Results for crystals of space group R3: mean nearest-neighbour distance and band gap

For 6 crystals of space group R3, the mean nearest-neighbour distance and band gap were calculated with BLYP using VASP. The results are collected in the following table. The mean atomic mass in the table is not a calculated result but follows directly from the chemical formula. As is usual for BLYP, the calculated band gaps are expected to be smaller than measured ones.

| crystal | mean nearest-neighbour distance (Å) | mean atomic mass (u) | band gap (eV) |
|---|---|---|---|
| ScAl3O6 | 1.91 | 22.19 | 5.01 |
| Al3GaO6 | 1.90 | 24.67 | 4.40 |
| Al3InO6 | 1.92 | 29.18 | 3.44 |
| Al3BiO6 | 1.95 | 38.59 | 2.83 |
| CoNi3Si4 | 2.40 | 43.42 | 0.00 |
| Al4CoNi3 | 2.44 | 42.87 | 0.00 |

The crystals Al4CoNi3 and Al3GaO6 mark the two ends of the range in mean nearest-neighbour distance, with 2.44 Å and 1.90 Å, respectively. Ordering the crystals by mean nearest-neighbour distance shows that the band gap mostly runs the other way. Those with a larger mean nearest-neighbour distance usually have a smaller band gap. Against this tendency, ScAl3O6 has a larger mean nearest-neighbour distance than Al3GaO6 (1.91 Å and 1.90 Å) but a larger band gap (5.01 eV and 4.40 eV).